The table lists densities for 15 crystals of space group I4_1/amd that contain oxygen, calculated with PET-OMat-S in UPET. Mean atomic masses are derived from the formulas, not from the calculations.

| crystal | density (g/cm³) | mean atomic mass (u) |
|---|---|---|
| Mn2AlO4 | 4.368 | 28.69 |
| VO2 | 4.025 | 27.65 |
| ZrTiO4 | 4.468 | 33.85 |
| ZrO2 | 4.674 | 41.07 |
| MgZnO2 | 5.090 | 30.42 |
| NaLuO2 | 7.407 | 57.49 |
| BiO2 | 7.347 | 80.33 |
| HfTiO4 | 6.510 | 48.39 |
| ErVO4 | 5.800 | 47.03 |
| ScPO4 | 3.587 | 23.32 |
| BaAg2O2 | 6.617 | 77.01 |
| Mn2ZnO4 | 5.006 | 34.18 |
| CeO2 | 5.234 | 57.37 |
| CaCrO4 | 3.047 | 26.01 |
| YVO4 | 4.103 | 33.97 |

- A higher density mostly goes with a higher mean atomic mass in this table.
- Compared with ZrO2, MgZnO2 has a higher density (5.090 g/cm³ against 4.674 g/cm³) but a lower mean atomic mass (30.42 u against 41.07 u), contrary to the tendency.
- Density is mean atomic mass over volume per atom. For ZrO2 the volume per atom is 14.59 Å³, for MgZnO2 it is 9.92 Å³. That gap is large enough that ZrO2 is less dense despite its heavier atoms.
- The density ranges from 3.047 g/cm³ for CaCrO4 to 7.407 g/cm³ for NaLuO2.
- NaLuO2 and BiO2 have nearly the same density (7.407 g/cm³ and 7.347 g/cm³) but clearly different mean atomic masses (57.49 u and 80.33 u).